## Films with (100) faces that contain selenium: electron affinity and band gap

Listed below are 8 films with (100) faces that contain selenium together with their electron affinity and band gap, each obtained from a PBEsol calculation in VASP.

```
crystal             crystal structure                     film  electron affinity (eV)  band gap (eV)
Zn4CdSe4S(100)                   Imm2                    4.0 Å                    3.48            2.3
Zn4CdSe5(100)                   I-4m2                    6.1 Å                    3.88            1.7
Pb3Se2S(100)                     Immm                    4.3 Å                    3.23            1.6
Zn2HgSe3(100)                    Imm2                    6.1 Å                    4.15            1.4
SnPb4Se5(100)                  I4/mmm                    4.3 Å                    3.37            1.3
Hf2SeO3(100)                        –  10 Å, Se at the surface                    4.90            0.7
In2CuAgTe2Se2(100)                 C2                   12.2 Å                    4.33            0.6
TeSe5(100)                         C2                   21.0 Å                    5.03            0.5
```

In terms of electron affinity, TeSe5(100) (5.03 eV) and Pb3Se2S(100) (3.23 eV) mark the two ends of the range. The band gap and the electron affinity broadly move in opposite directions: entries whose band gap is larger mostly have an electron affinity that is smaller. One departure from the trend involves Zn4CdSe4S(100) and Pb3Se2S(100). The band gap is 2.3 eV for Zn4CdSe4S(100) and 1.6 eV for Pb3Se2S(100), whereas the electron affinity is 3.48 eV and 3.23 eV respectively, so the electron affinity of Zn4CdSe4S(100) is larger despite its larger band gap. Likewise, Zn4CdSe5(100) has a larger band gap than SnPb4Se5(100) (1.7 eV and 1.3 eV respectively), whereas its electron affinity, at 3.88 eV, is larger than that of SnPb4Se5(100), at 3.37 eV.